For 12 crystals that contain terbium, the volume per atom and formation energy were calculated with PBE, using VASP, and the results are collected in the following table. The mean atomic mass is included for reference. It is derived from the formula, not from the calculations.

```
crystal              volume per atom (Å³)  mean atomic mass (u)  formation energy (eV/atom)
Tb2Co21C6 (Fm-3m)                    10.1                 56.12                        0.07
Tb2Fe17C3 (R-3m)                     12.2                 59.24                       -0.08
Tb4Ni13C4 (Cmmm)                     12.9                 68.89                       -0.34
TbFe11W (Imm2)                       13.0                 73.62                       -0.02
Li2TbFe9 (R-3m)                      13.6                 56.28                        0.14
TbCo4P12 (Im-3)                      13.9                 45.08                       -0.55
Tb2Mn6P5 (I4/mmm)                    14.2                 61.72                       -0.79
Tb2MnFe3Ge4 (P-4m2)                  16.4                 83.09                       -0.47
Tb3Fe2Si7 (Cmmm)                     16.9                 65.42                       -0.62
Tb3Fe2Si3 (Cmcm)                     18.5                 84.09                       -0.65
Tb4V2C (Fd-3m)                       22.7                107.09                        0.23
TbBi (rock salt)                     32.8                183.95                       -0.92
```

On the whole, the crystals with the higher mean atomic mass are also those with the larger volume per atom. Tb2Fe17C3 and TbCo4P12 form an exception: with mean atomic mass values of 59.24 u and 45.08 u, the volume per atom of Tb2Fe17C3 (12.2 Å³) is smaller than that of TbCo4P12 (13.9 Å³). The tendency is also not followed by TbFe11W and Tb2Mn6P5. In this pair it is TbFe11W that has the higher mean atomic mass, at 73.62 u compared with 61.72 u for Tb2Mn6P5. Its volume per atom, however, is smaller, amounting to 13.0 Å³ as against 14.2 Å³. The volume per atom ranges from 10.1 Å³ for Tb2Co21C6 to 32.8 Å³ for TbBi.